## Numerical experiment: Fermi velocity and maximum zone-centre phonon frequency without LO shift of crystals that contain antimony

The following table gives the Fermi velocity and maximum zone-centre phonon frequency without LO shift of 13 crystals that contain antimony. The values are results of PBEsol calculations carried out in VASP 6.6.1.

```
crystal      structure  mean Fermi velocity (×10⁵ m/s)  max. phonon at Γ, no LO shift (cm⁻¹)
AgSb           WC type                          11.655                                129.17
AuSb2         fluorite                          11.393                                110.23
ZnAgSb    half-Heusler                          10.010                                149.11
CdHgSb    half-Heusler                           8.681                                 96.04
AlSb              Cmcm                           8.488                                254.16
InAuPdSb          P3m1                           8.452                                183.24
AlInSbAs           R3m                           8.066                                343.13
NaAu2Sb        Heusler                           7.730                                211.55
Li3Sb           P4/mmm                           5.547                                373.00
GaInSbN            R3m                           5.284                                535.31
B2SbN              R3m                           4.823                                974.44
MnSiSb2           P3m1                           4.031                                364.34
MgSiSb2           P3m1                           3.581                                352.18
```

On the whole, the maximum zone-centre phonon frequency without LO shift is lower where the Fermi velocity is higher. The tendency fails for GaInSbN relative to MgSiSb2: the Fermi velocity is higher for GaInSbN (5.284 ×10⁵ m/s, as against 3.581 ×10⁵ m/s), whereas the maximum zone-centre phonon frequency without LO shift is higher (535.31 cm⁻¹, as against 352.18 cm⁻¹). The highest Fermi velocity belongs to AgSb (11.655 ×10⁵ m/s) and the lowest to MgSiSb2 (3.581 ×10⁵ m/s).